# Computed density and mean nearest-neighbour distance of crystals of space group Pm that contain phosphorus

The table lists density and mean nearest-neighbour distance for 17 crystals of space group Pm that contain phosphorus, calculated at the PBE level with Quantum ESPRESSO. The column of mean atomic mass follows directly from each formula. These calculations leave open whether all crystals can be made, and some are known only on paper.

| crystal | density (g/cm³) | mean atomic mass (u) | mean nearest-neighbour distance (Å) |
|---|---|---|---|
| Na2PH2Cl | 1.7 | 19 | 2.11 |
| Al4Ga4P3N5 | 4.0 | 34 | 2.01 |
| Al4SbPN2 | 3.6 | 36 | 2.08 |
| Al2Ga2AsPN2 | 4.1 | 41 | 2.06 |
| Al3GaAs2P2 | 3.4 | 45 | 2.41 |
| AlGa2InP4 | 3.8 | 51 | 2.41 |
| Al4SbAs2P | 3.5 | 51 | 2.47 |
| Ga4AsP2N | 4.7 | 54 | 2.20 |
| AlGa2InAs2P2 | 4.4 | 62 | 2.44 |
| GaInAsP | 4.8 | 73 | 2.47 |
| Ga4SbAs2P | 4.9 | 73 | 2.47 |
| AlIn3As2P2 | 4.6 | 73 | 2.51 |
| Ga4In2As5P | 5.0 | 76 | 2.48 |
| Ga6Sb3As2P | 5.1 | 80 | 2.51 |
| In8As3P5 | 4.9 | 81 | 2.59 |
| AlIn7As6P2 | 5.0 | 84 | 2.59 |
| In4SbAs2P | 5.2 | 95 | 2.66 |

Extremes of mean nearest-neighbour distance: In4SbAs2P at 2.66 Å and Al4Ga4P3N5 at 2.01 Å. Where the mean nearest-neighbour distance is larger, the mean atomic mass is usually higher too. One departure: Na2PH2Cl exceeds Al2Ga2AsPN2 in mean nearest-neighbour distance (2.11 Å against 2.06 Å), while its mean atomic mass of 19 u is lower than the 41 u of Al2Ga2AsPN2.